For 11 point defects in crystals that contain oxygen, the maximum atomic spin moment and maximum gap near the Fermi level were obtained from PBE+rVV10L calculations carried out with VASP 6.6.1, and the results are collected in the following table. All calculations start from geometries that had been relaxed with PBE.

\begin{tabular}{lrrrr}
\hline
crystal & crystal structure & defect & max. spin moment of an atom (μB) & max. gap near the Fermi level (eV) \\
\hline
NaAlO2 & R-3m & Na vacancy, +1.2\% biaxial strain in the (0001) plane, cell of 27 atoms & 0.089 & 4.46 \\
Al2GaInO6 & R3 & Cd-doped, cell of 40 atoms & 0.117 & 2.31 \\
Na2LiRh3O6 & C2/m & P-doped, cell of 36 atoms & 0.150 & 0.72 \\
HfO2 & Pca2\_1 & P-doped, cell of 24 atoms & 0.317 & 1.78 \\
LiTa2AgO6 & R3 & Ta vacancy (site 2 of 2), cell of 39 atoms & 0.324 & 2.14 \\
Zn2GeSnO6 & R3 & Sn vacancy, cell of 39 atoms & 0.331 & 1.34 \\
SiO2 & rutile & P-doped, +1\% biaxial strain in the (001) plane, cell of 24 atoms & 0.403 & 1.33 \\
YTaO4 & P2/c & Cl-doped, cell of 24 atoms & 0.445 & 3.44 \\
HfSiO4 & Cmmm & Si vacancy, cell of 23 atoms & 0.465 & 2.56 \\
Zr2SiGeO8 & Cmm2 & Zr vacancy (site 2 of 2), cell of 23 atoms & 0.466 & 2.20 \\
Zr2HfTiO8 & Pm & Zr vacancy (site 1 of 2), cell of 23 atoms & 0.783 & 2.13 \\
\hline
\end{tabular}

The maximum atomic spin moment ranges from 0.089 μB for the Na vacancy in NaAlO2 to 0.783 μB for the Zr vacancy in Zr2HfTiO8. The values of the maximum atomic spin moment and the maximum gap near the Fermi level vary independently of each other in this table, as far as can be seen. The 3 crystals that contain hafnium have a mean maximum atomic spin moment of 0.522 μB, compared with 0.291 μB for the others.